# Table of densities of states near the Fermi level for crystals that contain zirconium

For 14 crystals that contain zirconium, the densities of states near the Fermi level were calculated with r2SCAN, using GPAW, and are collected in the table below. The structures used here come from an earlier relaxation with PBEsol. The mean atomic mass is not a result of the calculations. It follows directly from the chemical formula.

| crystal | mean atomic mass (u) | DOS within 0.2 eV of the Fermi level (states/eV per atom) |
|---|---|---|
| ZrZn2 (cubic Laves) | 74 | 1.190 |
| Zr3Ga2 (P4/mbm) | 83 | 1.009 |
| ZrCu (P4/nmm) | 77 | 0.554 |
| ZrFe2 (cubic Laves) | 68 | 0.529 |
| ZrVSi2 (Immm) | 50 | 0.488 |
| ZrAs (rock salt) | 83 | 0.477 |
| Zr3PtSi4 (Pm) | 73 | 0.471 |
| ZrTaN2 (P-3m1) | 75 | 0.403 |
| ZrCu2Bi2 (P-3m1) | 127 | 0.372 |
| ZrNbWC3 (P3m1) | 67 | 0.344 |
| ZrSi2 (Fddd) | 49 | 0.309 |
| ZrHf2WC4 (C2/m) | 85 | 0.276 |
| Zr3TiSi4 (Pm) | 54 | 0.256 |
| ZrHfN2 (P-6m2) | 74 | 0.250 |

Of the crystals in the table, ZrZn2 has the highest density of states near the Fermi level (1.190 states/eV per atom) and ZrHfN2 has the lowest density of states near the Fermi level (0.250 states/eV per atom). Comparing the mean atomic mass with the density of states near the Fermi level, no clear pattern appears in these data. ZrZn2 and Zr3PtSi4 almost share a mean atomic mass (74 u, 73 u), while their density of states near the Fermi level values, 1.190 states/eV per atom and 0.471 states/eV per atom, lie clearly apart.